Values of maximum shift of a host atom and outward shift of the neighbours for a set of indium vacancies

All values in the table come from r2SCAN calculations in VASP 6.6.1, and they cover the maximum shift of a host atom and outward shift of the neighbours of 9 indium vacancies.

| crystal | crystal structure | defect | max. shift of a host atom (Å) | mean outward shift of neighbours (Å) |
|---|---|---|---|---|
| In2TeSe | R-3m | In vacancy, cell of 27 atoms | 0.14 | 0.05 |
| InAlN2 | R3m | In vacancy, cell of 27 atoms | 0.19 | 0.03 |
| Ga2InAu2 | P6_3/mmc | In vacancy, cell of 29 atoms | 0.08 | -0.02 |
| LiIn | CsCl type | In vacancy, cell of 31 atoms | 0.09 | -0.09 |
| AlIn2PN2 | Cm | In vacancy (site 3 of 4), cell of 35 atoms | 1.05 | -0.17 |
| GaIn4As5 | R3m | In vacancy (site 1 of 4), cell of 29 atoms | 0.35 | -0.31 |
| Ga2In3As5 | R3m | In vacancy (site 2 of 3), cell of 29 atoms | 0.35 | -0.34 |
| In6Sb5As | P3m1 | In vacancy (site 1 of 6), cell of 35 atoms | 0.43 | -0.37 |
| Ga2In3Sb2As3 | R3m | In vacancy (next to 1 As and 3 Sb), cell of 29 atoms | 0.61 | -0.50 |

Crystals with a larger maximum shift of a host atom mostly have a smaller outward shift of the neighbours, though not in every case. The In vacancy in In2TeSe doesn't follow this. Its maximum shift of a host atom is larger than that of the In vacancy in Ga2InAu2 (0.14 Å against 0.08 Å), yet its outward shift of the neighbours, 0.05 Å, is larger than the -0.02 Å of the In vacancy in Ga2InAu2. In terms of maximum shift of a host atom, the range runs from 0.08 Å for the In vacancy in Ga2InAu2 up to 1.05 Å for the In vacancy in AlIn2PN2.